We calculated the formation energy, density and mean nearest-neighbour distance of 14 crystals that contain niobium with PBEsol, using VASP 6.6.1. The results are collected in the table.

| crystal | structure | formation energy (eV/atom) | density (g/cm³) | mean nearest-neighbour distance (Å) |
|---|---|---|---|---|
| Nb3Si5Ge4C4 | Pm | 0.0838 | 5.7 | 2.12 |
| Sr3HfTaNbO9 | Amm2 | −3.1397 | 7.2 | 2.17 |
| NbSnO4 | P2/c | −2.2059 | 6.2 | 1.98 |
| Zr2TiNb2N5 | R-3m | −1.6550 | 7.5 | 2.19 |
| Nb6InPt | P-4m2 | −0.2335 | 10.3 | 2.63 |
| Nb6AlPt | P-4m2 | −0.3345 | 9.6 | 2.62 |
| TiNb7N8 | Pmmm | −1.3099 | 8.1 | 2.16 |
| Na2TaNbO6 | C2 | −2.6098 | 5.1 | 2.04 |
| NbRuN | P4/nmm | 0.0136 | 9.3 | 2.03 |
| Ba2NbO4 | I4/mmm | −2.9134 | 6.5 | 2.21 |
| NbCoRu2 | P4/mmm | −0.1497 | 11.0 | 2.67 |
| Nb2B2S7O | Cm | −0.7981 | 3.8 | 1.90 |
| NbCrO4 | Cmcm | −2.3259 | 4.7 | 1.86 |
| TiNbN2 | I4_1/amd | −1.5928 | 7.1 | 2.12 |

The largest mean nearest-neighbour distance in the table was found for NbCoRu2, at 2.67 Å. The smallest mean nearest-neighbour distance was that of NbCrO4, at 1.86 Å. Crystals with a larger mean nearest-neighbour distance mostly had a higher density as well, though not in every case. An exception to this was found in Ba2NbO4 compared with NbRuN: 2.21 Å against 2.03 Å for the mean nearest-neighbour distance, which is larger for Ba2NbO4, but 6.5 g/cm³ against 9.3 g/cm³ for the density, which is lower for Ba2NbO4. With almost equal mean nearest-neighbour distances (2.04 Å and 2.03 Å), Na2TaNbO6 and NbRuN still came out with clearly different densities, 5.1 g/cm³ and 9.3 g/cm³.